This memo collects calculated maximum gap near the Fermi level, distance to the site's neighbours and change in volume per atom for 7 point defects in crystals that contain sulfur. The calculations were run with rVV10 in the unnamed code.

```
crystal	crystal structure	defect	max. gap near the Fermi level (eV)	mean distance to neighbours (Å)	change in volume (%)
SnS2	CdI2 type	16.7% Si	0.9	2.397	-3.2
WS2	P6_3/mmc	Nb-doped, cell of 24 atoms	0.6	2.470	0.5
SiS2	CdI2 type	Ga-doped, cell of 27 atoms	1.1	2.452	1.1
GaS	P6_3/mmc	Bi-doped, cell of 32 atoms	0.6	2.778	3.9
GeS	P2_1/m	12.5% Pb	0.8	2.881	3.2
As2S3	C2/m	C-doped, cell of 30 atoms	0.8	2.452	0.3
GeSb2Te2S2	R3m	7.14% Cl	0.5	3.169	-0.3
```

The distance to the site's neighbours ranges from 2.397 Å for SnS2 with 16.7% Si to 3.169 Å for GeSb2Te2S2 with 7.14% Cl. In most cases, a larger distance to the site's neighbours goes together with a smaller maximum gap near the Fermi level.

Comparing GeS with 12.5% Pb with Nb-doped WS2 shows an exception. The distance to the site's neighbours of GeS with 12.5% Pb is larger (2.881 Å against 2.470 Å), while its maximum gap near the Fermi level is larger (0.8 eV against 0.6 eV). Although Nb-doped WS2 and Ga-doped SiS2 share almost the same distance to the site's neighbours (2.470 Å against 2.452 Å), the maximum gap near the Fermi level of Nb-doped WS2 is 0.6 eV and that of Ga-doped SiS2 is 1.1 eV.